This table holds calculated basal-plane product of resistivity and mean free path and mean nearest-neighbour distance of 7 crystals that contain molybdenum. Method: PBEsol, program: unnamed code.

\begin{tabular}{lrr}
\hline
crystal & basal-plane product of resistivity and mean free path (×10⁻¹⁶ Ω m²) & mean nearest-neighbour distance (Å) \\
\hline
Ru2Mo (I4/mmm) & 4.000 & 2.66 \\
TaMo (P4/nmm) & 6.816 & 2.75 \\
TaMo3 (P4/mmm) & 7.191 & 2.73 \\
W4Mo (R-3m) & 7.703 & 2.73 \\
HfMo2C3 (P-3m1) & 8.798 & 2.19 \\
WMoGe (I-4m2) & 12.088 & 2.55 \\
VMoN (I4\_1md) & 15.657 & 2.01 \\
\hline
\end{tabular}

Crystals with a larger mean nearest-neighbour distance mostly have a smaller basal-plane product of resistivity and mean free path. TaMo3 does not fit this trend. Its mean nearest-neighbour distance is larger than that of Ru2Mo (2.73 Å against 2.66 Å), yet its basal-plane product of resistivity and mean free path is larger (7.191 ×10⁻¹⁶ Ω m² against 4.000 ×10⁻¹⁶ Ω m²). VMoN has the largest basal-plane product of resistivity and mean free path in the table, 15.657 ×10⁻¹⁶ Ω m², and Ru2Mo the smallest, 4.000 ×10⁻¹⁶ Ω m².